**Calculated volume per atom, formation energy and density of crystals of space group P-4m2**

Here are the volume per atom, formation energy and density I calculated for 13 crystals of space group P-4m2, using PBE as implemented in VASP 6.6.1. I included the mean atomic mass, though it comes from the formula alone and not from the calculations.

| crystal | volume per atom (Å³) | formation energy (eV/atom) | mean atomic mass (u) | density (g/cm³) |
|---|---|---|---|---|
| Ca3LaSi8 | 21.088 | −0.44 | 40 | 3.2 |
| Ba3Na2SrLi2H12 | 13.705 | −0.41 | 29 | 3.5 |
| LiTlSnP2 | 27.509 | −0.11 | 78 | 4.7 |
| AlGaIn2As4 | 26.463 | −0.31 | 78 | 4.9 |
| InBAsP | 19.392 | 0.12 | 58 | 5.0 |
| Al2BiSb | 31.669 | −0.05 | 96 | 5.0 |
| Hf3NbS8 | 19.967 | −1.11 | 74 | 6.1 |
| Zr2AlAsTe2 | 22.925 | −0.84 | 90 | 6.5 |
| Nb4Pd3P8 | 15.396 | −0.53 | 63 | 6.7 |
| La2GaAgSb4 | 27.352 | −0.66 | 118 | 7.2 |
| Hf3TiSe8 | 23.342 | −0.94 | 101 | 7.2 |
| Al4Cu11Ag | 12.930 | −0.16 | 57 | 7.3 |
| Nb2Co8CuMo | 12.266 | −0.05 | 68 | 9.2 |

The mean atomic mass and the volume per atom broadly go together here, so that a higher mean atomic mass usually comes with a larger volume per atom. An example that does not follow the pattern is Nb2Co8CuMo, whose mean atomic mass of 68 u exceeds the 40 u of Ca3LaSi8, while the volume per atom of Nb2Co8CuMo (12.266 Å³) is smaller than that of Ca3LaSi8 (21.088 Å³).

The same happens with Hf3TiSe8 and LiTlSnP2. At 101 u, Hf3TiSe8 has a higher mean atomic mass than LiTlSnP2 (78 u), but its volume per atom (23.342 Å³) is still smaller than that of LiTlSnP2 (27.509 Å³). The 3 crystals that contain niobium have a mean volume per atom of 15.876 Å³, while the others average 22.637 Å³. No crystal in the table has a volume per atom above that of Al2BiSb, which is 31.669 Å³, or below that of Nb2Co8CuMo, which is 12.266 Å³.